### Values of mean nearest-neighbour distance, work function and density of states near the Fermi level in a set of films with (100) faces

We calculated the mean nearest-neighbour distance, work function and density of states near the Fermi level of 13 films with (100) faces with PBEsol, using VASP, and list them in the following table.

| crystal | crystal structure | film | mean nearest-neighbour distance (Å) | work function (eV) | DOS within 0.2 eV of the Fermi level (states/eV per atom) |
|---|---|---|---|---|---|
| ZrNiSi2(100) | Pmn2_1 | 9.6 Å | 2.42 | 4.1 | 0.42 |
| LaSbTe(100) | P4/nmm | 10.9 Å | 3.11 | 4.3 | 0.45 |
| Al5CoNi2Rh2(100) | C2/m | 11.7 Å | 2.43 | 4.4 | 0.47 |
| Hf5NbN6(100) | C2/m | 4.7 Å | 2.16 | 3.7 | 0.57 |
| CoP(100) | Pnma | 10.0 Å | 2.18 | 5.2 | 0.58 |
| CaAg(100) | Cmcm | 8.1 Å | 2.92 | 2.9 | 0.59 |
| VAl3(100) | I4/mmm | 7.5 Å | 2.64 | 4.5 | 0.67 |
| InCo2Sb(100) | C2/m | 18.1 Å | 2.51 | 4.4 | 0.90 |
| LuOs2Si2(100) | I4/mmm | 4.1 Å | 2.51 | 4.7 | 0.98 |
| HfTiN(100) | Pmn2_1 | 6.2 Å | 2.02 | 3.3 | 0.98 |
| TiAu2(100) | I4/mmm | 6.8 Å | 2.69 | 4.4 | 0.99 |
| TiCd(100) | P4/nmm | 7.2 Å | 2.75 | 3.8 | 1.33 |
| NiPd(100) | – | 13 Å, Pd at the surface | 2.50 | 5.2 | 1.62 |

Within these crystals, the density of states near the Fermi level gives little guide to the work function. Hf5NbN6(100) and CoP(100) nearly match in density of states near the Fermi level (0.57 states/eV per atom, 0.58 states/eV per atom) but not in work function (3.7 eV, 5.2 eV).